The table holds calculated ionisation energy and electron affinity. It covers 10 films that contain selenium. The method is PBE, and the program is CP2K. The crystal structures were relaxed with r2SCAN before these calculations.

```
crystal            crystal structure    film  ionisation energy (eV)  electron affinity (eV)
Rb2Se(110)              antifluorite   5.7 Å                    3.11                     1.5
NaCrSe2(11-20)                  R-3m   7.3 Å                    4.12                     4.0
Hg3Te2Se(100)                  I-4m2   4.5 Å                    5.01                     4.0
Ge2SnTe2Se(11-20)               P3m1   6.3 Å                    5.03                     4.3
ZnPbSeS(10-10)                P6_3mc  10.2 Å                    5.19                     4.0
CdPbSeS(11-20)                  P3m1   8.1 Å                    5.37                     3.9
HgSe(11-20)                 wurtzite   6.6 Å                    5.57                     4.4
InAgSe2(110)                   I-42d   8.6 Å                    5.65                     4.5
MgZnSe2(11-20)                  P3m1  10.4 Å                    5.89                     3.6
MgSe(110)                zinc blende   4.2 Å                    6.60                     3.5
```

The ionisation energy ranges from 3.11 eV for Rb2Se(110) to 6.60 eV for MgSe(110). The ionisation energy does not follow the electron affinity in any clear way here.